Point defects in crystals that contain copper: change in volume per atom, distance to the site's neighbours and substitution energy

This screening covers 6 point defects in crystals that contain copper. For each crystal, the change in volume per atom, distance to the site's neighbours and substitution energy were computed at the SOGGA level using VASP.

| crystal | crystal structure | defect | change in volume (%) | mean distance to neighbours (Å) | substitution energy (eV) |
|---|---|---|---|---|---|
| In2CuAsSe2 | I-4m2 | Br-doped, cell of 30 atoms | 2.0 | 2.7847 | 0.571 |
| InCuSe2 | I-42d | Ca-doped, cell of 32 atoms | 4.2 | 2.7759 | -1.633 |
| CaCuO2 | P4/mmm | Ag-doped, cell of 32 atoms | 0.1 | 2.5871 | 6.625 |
| Cu2ZnSnSe4 | I-4 | B-doped, cell of 32 atoms | -4.8 | 2.1100 | 1.230 |
| CuScO2 | P6_3/mmc | Hf-doped, cell of 32 atoms | 0.5 | 2.0848 | 1.499 |
| Cu2GeO4 | I4_1/amd | Si-doped, cell of 28 atoms | -1.0 | 1.6565 | -3.009 |

There is a tendency for change in volume per atom and distance to the site's neighbours to move in the same direction. Crystals with a larger change in volume per atom mostly show a larger distance to the site's neighbours. Ca-doped InCuSe2 and Br-doped In2CuAsSe2 run against this trend. Ca-doped InCuSe2 has the larger change in volume per atom (4.2 % against 2.0 %). Yet its distance to the site's neighbours is smaller, at 2.7759 Å against 2.7847 Å. Of all crystals listed, Br-doped In2CuAsSe2 has the largest distance to the site's neighbours (2.7847 Å). Si-doped Cu2GeO4 has the smallest distance to the site's neighbours (1.6565 Å). The mean distance to the site's neighbours is 2.5569 Å for the 3 crystals that contain selenium. It is 2.1095 Å for all other crystals listed.

Defect energies are given for neutral defects. The reference for exchanged atoms is the pure elements.